# Calculated Poisson's ratio, volume per atom and Debye temperature of crystals that contain mercury

Listed are 16 crystals that contain mercury together with their Poisson's ratio, volume per atom and Debye temperature. The values were calculated in UPET with PET-OMat-S+D3(BJ).

```json
[
  {"crystal": "ZnHgS2", "structure": "P3m1", "Poisson's ratio": 0.3491, "volume per atom (Å³)": 22.50, "elastic Debye temperature (K)": 220.7},
  {"crystal": "Mn3HgSeS3", "structure": "Pm", "Poisson's ratio": 0.3837, "volume per atom (Å³)": 23.18, "elastic Debye temperature (K)": 203.2},
  {"crystal": "Mg3Zn3Hg2Se4S4", "structure": "P1", "Poisson's ratio": 0.3505, "volume per atom (Å³)": 23.65, "elastic Debye temperature (K)": 231.6},
  {"crystal": "Lu2HgS4", "structure": "spinel", "Poisson's ratio": 0.3411, "volume per atom (Å³)": 23.92, "elastic Debye temperature (K)": 224.3},
  {"crystal": "Zn3HgSe4", "structure": "P3m1", "Poisson's ratio": 0.3300, "volume per atom (Å³)": 24.28, "elastic Debye temperature (K)": 218.7},
  {"crystal": "Mg2Hg2SeS3", "structure": "Fmm2", "Poisson's ratio": 0.3772, "volume per atom (Å³)": 24.83, "elastic Debye temperature (K)": 193.0},
  {"crystal": "HgS", "structure": "zinc blende", "Poisson's ratio": 0.3635, "volume per atom (Å³)": 25.94, "elastic Debye temperature (K)": 170.5},
  {"crystal": "Mg2Cd2HgSe5", "structure": "C2", "Poisson's ratio": 0.3671, "volume per atom (Å³)": 27.65, "elastic Debye temperature (K)": 183.4},
  {"crystal": "ZnHg3Se4", "structure": "Cm", "Poisson's ratio": 0.3674, "volume per atom (Å³)": 27.67, "elastic Debye temperature (K)": 152.6},
  {"crystal": "Hg2SeS", "structure": "P3m1", "Poisson's ratio": 0.3691, "volume per atom (Å³)": 27.70, "elastic Debye temperature (K)": 153.7},
  {"crystal": "HgCdSe2", "structure": "R3m", "Poisson's ratio": 0.3699, "volume per atom (Å³)": 29.11, "elastic Debye temperature (K)": 155.7},
  {"crystal": "Cd4HgTeSe4", "structure": "Cm", "Poisson's ratio": 0.3720, "volume per atom (Å³)": 29.99, "elastic Debye temperature (K)": 159.1},
  {"crystal": "Hg4Te3Se", "structure": "Cm", "Poisson's ratio": 0.3701, "volume per atom (Å³)": 33.76, "elastic Debye temperature (K)": 124.2},
  {"crystal": "Mg2Cd2HgTe5", "structure": "C2", "Poisson's ratio": 0.3715, "volume per atom (Å³)": 34.05, "elastic Debye temperature (K)": 145.1},
  {"crystal": "Cd2HgTe3", "structure": "I-4m2", "Poisson's ratio": 0.3784, "volume per atom (Å³)": 34.89, "elastic Debye temperature (K)": 128.7},
  {"crystal": "HgTe", "structure": "zinc blende", "Poisson's ratio": 0.3279, "volume per atom (Å³)": 35.18, "elastic Debye temperature (K)": 146.4}
]
```

Among the crystals listed, HgTe has the largest volume per atom, at 35.18 Å³, and ZnHgS2 the smallest, at 22.50 Å³. The volume per atom and the Debye temperature tend to move in opposite directions: where the volume per atom is larger, the Debye temperature is mostly lower.

One departure from this pattern concerns Cd4HgTeSe4 and ZnHg3Se4. The volume per atom of Cd4HgTeSe4 is larger (29.99 Å³ against 27.67 Å³), while its Debye temperature is higher (159.1 K against 152.6 K). A further exception is HgTe, whose volume per atom is larger than that of Hg4Te3Se (35.18 Å³ against 33.76 Å³), yet whose Debye temperature, at 146.4 K, is higher than the 124.2 K found for Hg4Te3Se. Of the crystals listed, 5 contain tellurium. Their volume per atom averages 33.57 Å³, while the remaining crystals average 25.49 Å³.